Crystals that contain zinc: formation energy and volume per atom

For 11 crystals that contain zinc, we calculate the formation energy and volume per atom with MACE-MPA-0, running the calculations in MACE, and collect the results in the table below. The mean atomic mass does not come from the calculations. It follows directly from the chemical formula.

| crystal | structure | mean atomic mass (u) | formation energy (eV/atom) | volume per atom (Å³) |
|---|---|---|---|---|
| ZnAlGaO4 | Imma | 32.3 | -2.35 | 10.3 |
| Zn2AlInO5 | P6_3/mmc | 39.2 | -2.04 | 11.9 |
| Zn3WN4 | Pmc2_1 | 54.5 | -0.16 | 12.9 |
| Zn2Sn3O8 | C2/m | 47.3 | -1.66 | 12.9 |
| ZnIn2PbO6 | P-6m2 | 59.8 | -1.32 | 13.7 |
| ZnCd5O6 | Amm2 | 60.3 | -1.18 | 15.3 |
| Ba2ZnGeO5 | Pmm2 | 54.7 | -2.10 | 16.3 |
| ZnAg3 | P6_3/mmc | 97.2 | -0.03 | 17.1 |
| CaZn2AsP | P3m1 | 55.3 | -0.68 | 20.5 |
| Zn3CdHg2S6 | Cm | 75.2 | -0.53 | 23.4 |
| Zn4PbTe4Se | R3m | 105.8 | -0.45 | 31.4 |

No crystal here has a formation energy above that of ZnAg3, -0.03 eV/atom, and none falls below that of ZnAlGaO4, -2.35 eV/atom. Where the mean atomic mass is higher, the formation energy tends to be higher too. With a mean atomic mass of 60.3 u, ZnCd5O6 outranks Zn3WN4 at 54.5 u. Its formation energy, however, comes out lower: -1.18 eV/atom for ZnCd5O6 against -0.16 eV/atom for Zn3WN4. Zn3WN4 and Ba2ZnGeO5 have nearly the same mean atomic mass, 54.5 u and 54.7 u, but clearly different formation energies, -0.16 eV/atom and -2.10 eV/atom.